Electron affinity, ionisation energy and band gap of films with (001) faces

The table below holds calculated values of electron affinity, ionisation energy and band gap for 8 films with (001) faces. All of them come from PBEsol runs in Quantum ESPRESSO.

```
crystal       crystal structure                    film  electron affinity (eV)  ionisation energy (eV)  band gap (eV)
CaO(001)              rock salt                   9.6 Å                   1.091                    4.10          3.009
TeO2(001)              P4_32_12                   7.4 Å                   2.823                    6.22          3.398
HfO2(001)              P4_2/mnm                   4.8 Å                   2.137                    4.73          2.596
Hf3SnO8(001)               Immm                  10.2 Å                   5.089                    6.99          1.902
SnF2(001)            P2_12_12_1                  16.3 Å                   2.315                    5.65          3.334
Si(001)                 diamond        20.4 Å, H-capped                   4.071                    4.78          0.707
GeO2(001)                rutile                   8.7 Å                   6.349                    7.04          0.692
GaN(001)                      –  8 Å, Ga at the surface                   4.407                    4.72          0.314
```

CaO(001) shows the lowest ionisation energy, 4.10 eV, and GeO2(001) the highest, 7.04 eV. Crystals with a larger electron affinity mostly have a higher ionisation energy as well. GaN(001) and SnF2(001) go against this tendency: GaN(001) has the larger electron affinity (4.407 eV against 2.315 eV), yet its ionisation energy is lower (4.72 eV against 5.65 eV).